# Density, maximum zone-centre phonon frequency without LO shift, basal-plane phonon-limited resistivity at 300 K and minimum optical phonon frequency across crystals that contain nitrogen

I ran r2SCAN calculations in the unnamed code for 13 crystals that contain nitrogen. The table gives their density, maximum zone-centre phonon frequency without LO shift, basal-plane phonon-limited resistivity at 300 K and minimum optical phonon frequency.

```
crystal    structure  density (g/cm³)  max. phonon at Γ, no LO shift (cm⁻¹)  basal-plane phonon-limited resistivity at 300 K (μΩ cm)  min. optical phonon at Γ (cm⁻¹)
ZrTi2N3        P-3m1             6.13                                   582                                                     21.3                           165.44
HfTi2C2N       P-3m1             8.07                                   674                                                     14.7                           158.90
NbN        NiAs type             8.33                                   664                                                     19.6                           175.12
Ti2TaC2N       P-3m1             8.48                                   661                                                     16.9                           145.99
MoN          WC type             9.06                                   502                                                     24.6                           497.66
ZrHf2TiN4      I-4m2            10.16                                   550                                                     23.0                           111.24
TiTaCN          P3m1            10.19                                   740                                                     34.9                           203.04
ZrHfN2        P4/mmm            10.46                                   509                                                     15.2                           175.31
ZrTaN2         P-6m2            11.09                                   658                                                     39.8                           136.85
TaMoN            R3m            12.73                                   622                                                     50.9                            92.59
TaWMoN3           R3            13.45                                   558                                                     36.4                           151.18
HfN        NiAs type            13.76                                   648                                                     32.0                           127.06
TaW2N3         P-62m            15.76                                   591                                                     25.5                           118.25
```

TaMoN has the highest basal-plane phonon-limited resistivity at 300 K in the table, at 50.9 μΩ cm. HfTi2C2N has the lowest, at 14.7 μΩ cm. Crystals with a higher density mostly have a higher basal-plane phonon-limited resistivity at 300 K as well. It is a tendency, not a strict rule. TaW2N3 is one case that doesn't fit. Its density of 15.76 g/cm³ is higher than the 11.09 g/cm³ of ZrTaN2. Its basal-plane phonon-limited resistivity at 300 K of 25.5 μΩ cm is lower than the 39.8 μΩ cm of ZrTaN2. Likewise, ZrHfN2 and ZrTi2N3 do not follow it. For density, ZrHfN2 comes out at 10.46 g/cm³ and ZrTi2N3 at 6.13 g/cm³, so ZrHfN2 has the higher density. For basal-plane phonon-limited resistivity at 300 K, ZrHfN2 gives 15.2 μΩ cm and ZrTi2N3 gives 21.3 μΩ cm, so the basal-plane phonon-limited resistivity at 300 K of ZrHfN2 is lower.